**Computed work function and density of states near the Fermi level of films that contain nitrogen**

We run VASP 6.6.1 with r2SCAN on 12 films that contain nitrogen and report their calculated work function and density of states near the Fermi level in the table. A relaxation with PBEsol precedes these calculations and fixes the structures.

```
crystal,crystal structure,film,work function (eV),DOS within 0.2 eV of the Fermi level (states/eV per atom)
HfN(001),rock salt,9.0 Å,2.133,0.426
Ti2Mo2CN3(100),Imm2,4.3 Å,3.803,0.593
Ta5NbN6(10-10),P-62m,9.0 Å,4.645,0.351
Al2PN(11-20),R-3m,4.7 Å,4.821,0.258
NbCrN(100),P4/nmm,6.0 Å,3.878,0.744
Nb3VN4(11-20),P-6m2,4.4 Å,3.992,0.661
Zr5C2N3(100),C2/m,10.9 Å,2.384,0.282
Ta3NbN4(100),Imm2,4.4 Å,4.169,0.869
ZrNb3C2N2(11-20),P3m1,4.6 Å,3.729,0.715
TaN(10-10),–,"8 Å, Ta at the surface",3.994,0.380
Ta2NbN3(010),Imm2,9.0 Å,4.546,0.432
ZrTi2N3(010),Immm,6.5 Å,2.513,0.400
```

- The table places Ta3NbN4(100) at the top in density of states near the Fermi level, with 0.869 states/eV per atom, and Al2PN(11-20) at the bottom, with 0.258 states/eV per atom.
- Sorting by the density of states near the Fermi level leaves the work function without any clear pattern.
- The 6 crystals that contain niobium have a mean density of states near the Fermi level of 0.629 states/eV per atom, the others one of 0.390 states/eV per atom.